Computed shear modulus, minimum optical phonon frequency and formation energy for crystals that contain gallium

The table lists the calculated shear modulus, minimum optical phonon frequency and formation energy of 14 crystals that contain gallium, obtained with SevenNet-l3i5 in SevenNet.

| crystal | shear modulus (GPa) | min. optical phonon at Γ (cm⁻¹) | formation energy (eV/atom) |
|---|---|---|---|
| AlGa4InN6 (Cm) | 86.11 | 129.7 | -0.547 |
| Ti2GaSi (Pmc2_1) | 67.34 | 116.4 | -0.604 |
| GaNi5As (P4/mmm) | 48.64 | 113.2 | -0.277 |
| MgScGa3CdO8 (R3m) | 54.92 | 111.4 | -2.147 |
| Ti6GaAs (P-6m2) | 23.62 | 102.3 | -0.469 |
| Ga4CO4 (Cmc2_1) | 44.21 | 88.4 | -1.332 |
| AlGa6N7 (C2/m) | 97.87 | 83.9 | -0.172 |
| GaCoCuSb (Pmc2_1) | 18.37 | 69.2 | -0.071 |
| Ga4SbP3 (Amm2) | 33.54 | 63.1 | -0.304 |
| Ga2Ir (P4/mmm) | 26.56 | 48.1 | -0.382 |
| CaAl2Ga2 (C2/m) | 12.05 | 46.2 | -0.306 |
| GaInBiAs (P3m1) | 11.96 | 40.7 | -0.033 |
| BaAlGaO3F2 (P-62c) | 40.58 | -37.3 | -2.898 |
| LiVGaS4 (Imma) | 17.47 | -129.5 | -0.813 |

AlGa6N7 has the highest shear modulus in the table (97.87 GPa), and GaInBiAs has the lowest shear modulus (11.96 GPa). A higher minimum optical phonon frequency mostly goes with a higher shear modulus.

Compared with AlGa6N7, GaNi5As has the higher minimum optical phonon frequency (113.2 cm⁻¹ against 83.9 cm⁻¹), yet its shear modulus is lower, at 48.64 GPa against 97.87 GPa. The mean shear modulus is 59.15 GPa for the 4 crystals that contain aluminium and 34.66 GPa for the others. Imaginary frequencies are listed as negative values. Their presence shows that the structure is unstable in the given form. The calculations leave open whether all of these crystals can be made, and some of them exist only on paper.